Calculated density of states near the Fermi level, work function and mean nearest-neighbour distance for films with (001) faces

We start from a table of 10 films with (001) faces. The columns give the density of states near the Fermi level, work function and mean nearest-neighbour distance, which were obtained from PBEsol calculations run in Quantum ESPRESSO 7.5.

```
crystal        crystal structure    film  DOS within 0.2 eV of the Fermi level (states/eV per atom)  work function (eV)  mean nearest-neighbour distance (Å)
CuSe2(001)                  Pa-3  12.1 Å                                                       0.57               4.980                                 2.40
MnFe2Ni3(001)               P2/m   6.1 Å                                                       1.08               5.002                                 2.44
AlMoB(001)                  Cmcm   7.7 Å                                                       0.50               4.470                                 2.14
CoCu(001)                   Pmmn  10.0 Å                                                       0.96               4.392                                 2.41
Y(001)                       fcc   5.0 Å                                                       2.82               2.830                                 3.36
PdSe2(001)                  Pa-3   6.3 Å                                                       0.26               5.036                                 2.46
YCrO4(001)                I4_1/a   5.6 Å                                                       0.39               4.865                                 1.79
Pd(001)                      fcc   7.7 Å                                                       2.10               5.220                                 2.72
TiN(001)               rock salt  10.5 Å                                                       0.42               2.923                                 2.06
TiC(001)               rock salt   8.6 Å                                                       0.18               4.508                                 2.10
```

In most rows, the density of states near the Fermi level is higher when the mean nearest-neighbour distance is larger. This is a tendency rather than a strict rule. Compare PdSe2(001) and CuSe2(001). PdSe2(001) has the larger mean nearest-neighbour distance, 2.46 Å against 2.40 Å. But its density of states near the Fermi level, 0.26 states/eV per atom, is lower than the 0.57 states/eV per atom of CuSe2(001).

The same kind of exception turns up again for TiC(001) and YCrO4(001). Here TiC(001) has the larger mean nearest-neighbour distance, 2.10 Å against 1.79 Å for YCrO4(001), yet its density of states near the Fermi level of 0.18 states/eV per atom is lower than the 0.39 states/eV per atom found for YCrO4(001). The largest mean nearest-neighbour distance in the table belongs to Y(001) (3.36 Å). The smallest belongs to YCrO4(001) (1.79 Å).